Calculated band gap, volume per atom and formation energy of crystals that contain boron

Listed here are 11 crystals that contain boron with their band gap, volume per atom and formation energy. All values were calculated with r2SCAN+D3(BJ) in GPAW.

```
crystal           band gap (eV)  volume per atom (Å³)  formation energy (eV/atom)
GaBPN (P-6m2)             0.547                  15.4                      −0.099
Na3BSe3 (C2/c)            2.406                  22.5                      −0.976
B2PN (Cm)                 0.000                   9.6                      −0.414
GaBP2 (P-4m2)             0.623                  15.6                      −0.259
AlB5N6 (P-62m)            4.435                   9.4                      −1.184
Ga3BP4 (P-43m)            1.373                  17.9                      −0.357
GaB3P4 (P-43m)            0.564                  13.6                      −0.265
Na3BS3 (C2/c)             2.937                  19.7                      −1.202
CsBe2BO3F2 (R32)          6.857                  13.4                      −3.020
B4PN3 (P-6m2)             0.201                  10.7                      −0.300
AlB3PN3 (Pmm2)            1.847                  11.3                      −0.622
```

Sorting the entries by band gap gives no recognizable pattern in the volume per atom.